**Gap between filled and empty levels, maximum atomic spin moment and change in volume per atom for a set of point defects in crystals that contain magnesium**

We calculated the gap between filled and empty levels, maximum atomic spin moment and change in volume per atom for 6 point defects in crystals that contain magnesium using PBEsol in the unnamed plane-wave code, and the results are gathered in the table.

```
crystal    crystal structure                      defect  gap between filled and empty levels (eV)  max. spin moment of an atom (μB)  change in volume (%)
Mg2InPN4              Pmn2_1  Ge-doped, cell of 64 atoms                                      0.00                               0.1                  -0.5
Mg3BN3              P6_3/mmc                    16.7% Ge                                      0.09                               0.2                   2.0
Mg2InAgS4              I-42m                       5% Bi                                      0.26                               0.3                   2.0
Mg2CdSe3                  Cc  As-doped, cell of 36 atoms                                      0.00                               0.3                   0.2
MgO                rock salt                     3.7% Au                                      0.46                               0.5                   2.0
Mg4NiO5                 C2/m  Fe-doped, cell of 50 atoms                                      0.00                               3.5                   0.5
```

By and large, the gap between filled and empty levels and the change in volume per atom rise together here: where the gap between filled and empty levels is larger, the change in volume per atom is usually larger too.